Consider the 16 crystals that contain tantalum in the table below, whose formation energy, mean nearest-neighbour distance, maximum zone-centre phonon frequency without LO shift and Debye temperature have been obtained from PET-MAD-S 1.6 calculations run in UPET 0.3.1.

```
crystal     structure  formation energy (eV/atom)  mean nearest-neighbour distance (Å)  max. phonon at Γ, no LO shift (cm⁻¹)  elastic Debye temperature (K)
TiTa2Nb3N6       P3m1                     -1.4476                               2.2068                                   771                          694.1
HfTaC2           C2/m                     -0.9493                               2.2520                                   659                          492.7
Hf2Ta3C5         C2/m                     -0.9051                               2.2424                                   613                          480.4
TiTa2NbC4        P2/m                     -0.8345                               2.2103                                   678                          587.7
TaMo2N3           R32                     -0.7326                               2.1956                                   479                          496.3
Ta4NbC5          R-3m                     -0.7263                               2.2284                                   610                          478.0
Zr3Ta5Si8          Pm                     -0.6691                               2.5128                                   470                          448.8
Ta2Nb2MoC5       R-3m                     -0.5550                               2.2188                                   605                          520.1
Ta3WC4           R-3m                     -0.4927                               2.2101                                   647                          471.8
HfTa2Si6         C222                     -0.4634                               2.5696                                   382                          502.9
TaRuGe         P4/nmm                     -0.3439                               2.6174                                   268                          367.7
TaWMo2As6          Cm                     -0.2894                               2.5267                                   295                          344.6
TaAl6Cu        P4/mmm                     -0.1459                               2.7388                                   359                          417.4
TaRe2Mo          P2/m                     -0.1004                               2.7131                                   200                          284.8
TaMoC2            P-6                     -0.0900                               2.1095                                   804                          521.2
Ta3W4              R3                     -0.0586                               2.7490                                   165                          278.7
```

Broadly speaking, the crystals with a higher maximum zone-centre phonon frequency without LO shift are also those with a higher Debye temperature, though the link is a tendency rather than a rule. A case that runs against it is Ta3WC4, whose maximum zone-centre phonon frequency without LO shift of 647 cm⁻¹ exceeds the 382 cm⁻¹ of HfTa2Si6, while its Debye temperature of 471.8 K is lower than the value for HfTa2Si6, 502.9 K. A second exception appears when HfTaC2 is compared with Ta2Nb2MoC5. HfTaC2 has the higher maximum zone-centre phonon frequency without LO shift (659 cm⁻¹ against 605 cm⁻¹), yet its Debye temperature of 492.7 K is lower than the 520.1 K found for Ta2Nb2MoC5. Among the crystals, 4 contain niobium. Their mean Debye temperature is 570.0 K, against 425.6 K for the others. The Debye temperature ranges from 278.7 K for Ta3W4 up to 694.1 K for TiTa2Nb3N6.